The table lists the surface energy and mean nearest-neighbour distance of 9 films with (110) faces, as calculated with PET-MAD-S 1.6 in UPET 0.3.1.

| crystal | crystal structure | film | surface energy (J/m²) | mean nearest-neighbour distance (Å) |
|---|---|---|---|---|
| AlRh(110) | CsCl type | 4.2 Å | 2.179 | 2.5321 |
| CuI(110) | zinc blende | 12.6 Å | 0.151 | 2.5479 |
| CdSe(110) | zinc blende | 10.8 Å | 0.371 | 2.6117 |
| Pb5Te4Se(110) | I4/mmm | 6.4 Å | 0.154 | 2.9427 |
| TaC(110) | zinc blende | 5.1 Å | 2.393 | 2.0336 |
| LiGaPd2(110) | Heusler | 8.4 Å | 1.151 | 2.5460 |
| MgCuBi(110) | half-Heusler | 9.0 Å | 0.724 | 2.6679 |
| TiRu2Si(110) | Heusler | 6.3 Å | 2.767 | 2.5162 |
| ZrC(110) | rock salt | 11.6 Å | 3.482 | 2.2846 |

A tendency is seen for the surface energy to fall as the mean nearest-neighbour distance rises: a larger mean nearest-neighbour distance mostly goes with a lower surface energy. This tendency is not followed by MgCuBi(110) and CuI(110). Although MgCuBi(110) has the larger mean nearest-neighbour distance (2.6679 Å, compared with 2.5479 Å for CuI(110)), its surface energy of 0.724 J/m² is higher than the 0.151 J/m² of CuI(110). The mean nearest-neighbour distance ranges from 2.0336 Å for TaC(110) to 2.9427 Å for Pb5Te4Se(110). The mean nearest-neighbour distance is nearly the same for AlRh(110) (2.5321 Å) and CuI(110) (2.5479 Å), but the surface energy differs clearly: 2.179 J/m² against 0.151 J/m².